A look at density, formation energy and mean nearest-neighbour distance across crystals that contain hafnium

We calculated density, formation energy and mean nearest-neighbour distance for 8 crystals that contain hafnium with PBEsol, using VASP, and put the results in the table below. The mean atomic mass follows directly from the chemical formula, so no calculation was needed for it.

```
crystal              density (g/cm³)  formation energy (eV/atom)  mean atomic mass (u)  mean nearest-neighbour distance (Å)
Hf3Nb2Se10 (I4/mmm)              7.7                       −0.71                100.73                               2.7573
HfMoSi (Pnma)                   10.4                       −0.75                100.84                               2.5654
HfWSi4 (F222)                    9.1                       −0.46                 79.11                               2.5414
HfWSi4 (P2/c)                    9.1                       −0.46                 79.11                               2.5308
ScHf4AlN2 (P-6m2)               10.4                       −1.10                101.74                               2.4321
KYHf2O6 (Amm2)                   7.1                       −3.33                 58.10                               2.1263
ZrHfN2O (Cm)                     8.8                       −2.30                 62.75                               2.1056
Hf2TiSnO8 (P3m1)                 3.2                       −2.75                 54.30                               1.8716
```

Hf3Nb2Se10 has the largest mean nearest-neighbour distance here, 2.7573 Å. At the other end is Hf2TiSnO8, with 1.8716 Å. Roughly speaking, crystals with a larger mean nearest-neighbour distance tend to have a higher formation energy too. One exception is HfMoSi against HfWSi4 (P2/c): HfMoSi has the larger mean nearest-neighbour distance (2.5654 Å versus 2.5308 Å), but its formation energy is lower, −0.75 eV/atom versus −0.46 eV/atom.